### Crystals that contain tungsten: density, mean nearest-neighbour distance, maximum zone-centre phonon frequency without LO shift and minimum optical phonon frequency

The table below lists the density, mean nearest-neighbour distance, maximum zone-centre phonon frequency without LO shift and minimum optical phonon frequency of 10 crystals that contain tungsten, all calculated with PBE in CP2K.

| crystal | density (g/cm³) | mean nearest-neighbour distance (Å) | max. phonon at Γ, no LO shift (cm⁻¹) | min. optical phonon at Γ (cm⁻¹) |
|---|---|---|---|---|
| WMo2 (P-3m1) | 13.0 | 2.7427 | 234.6 | 172.8 |
| Ta2WN3 (P-62m) | 14.5 | 2.0576 | 651.9 | 144.7 |
| WC (WC type) | 15.6 | 2.2016 | 609.6 | 576.2 |
| WSnTe8 (P422) | 6.1 | 2.9100 | 161.0 | 18.8 |
| NbWMo2Ge8 (Pmmm) | 9.2 | 2.7220 | 259.5 | 116.0 |
| TaAl2W (P4/mmm) | 10.8 | 2.7799 | 318.2 | 72.7 |
| NiW3 (Fm-3m) | 17.0 | 2.6861 | 189.1 | 100.1 |
| TiAlRuW (F-43m) | 9.8 | 2.7060 | 319.9 | 29.8 |
| ReWMoSe9 (P3m1) | 5.2 | 2.3287 | 275.6 | −50.8 |
| K2ZrWO6 (P4/mmm) | 5.5 | 2.1423 | 792.8 | −261.9 |

The mean nearest-neighbour distance ranges from 2.0576 Å for Ta2WN3 up to 2.9100 Å for WSnTe8. If you plot the maximum zone-centre phonon frequency without LO shift against the mean nearest-neighbour distance, most points follow a falling trend, so a larger mean nearest-neighbour distance usually means a lower maximum zone-centre phonon frequency without LO shift. Contrary to this tendency, TaAl2W has a larger mean nearest-neighbour distance than NiW3 (2.7799 Å against 2.6861 Å), while its maximum zone-centre phonon frequency without LO shift is higher (318.2 cm⁻¹ against 189.1 cm⁻¹). The phonon table follows the common convention of printing imaginary frequencies as negative numbers. A structure with one or more of them is not stable in the form that was calculated. Whether all of these crystals can be made is not something these calculations reveal, and some exist only on paper.